### Density of states near the Fermi level and volume per atom of crystals that contain germanium

The table below lists the density of states near the Fermi level and volume per atom of 10 crystals that contain germanium, calculated with PBEsol in VASP.

| crystal | DOS within 0.2 eV of the Fermi level (states/eV per atom) | volume per atom (Å³) |
|---|---|---|
| Zn2CrGe2 (Imm2) | 0.4 | 16.12 |
| HfTiGe (R3m) | 0.5 | 19.21 |
| LiAg5Ge2 (Pm) | 0.3 | 16.29 |
| Ti3Ni3Si2Ge (P-62m) | 0.6 | 13.07 |
| Co2Pt2SiGe3 (Pm) | 0.2 | 14.22 |
| Li2CdGe (Heusler) | 0.3 | 15.95 |
| PtIrSiGe (Pm) | 0.2 | 15.11 |
| Na2PdGeO4 (P-3m1) | 0.6 | 13.80 |
| Ge3Pb (P-4m2) | 0.1 | 26.98 |
| Sc2GeTe2Se2 (R3m) | 0.8 | 26.98 |

Taking only the 3 crystals that contain silicon gave a mean volume per atom of 14.13 Å³. The other crystals averaged 19.33 Å³. Across the table, the volume per atom gave no clear indication of the density of states near the Fermi level.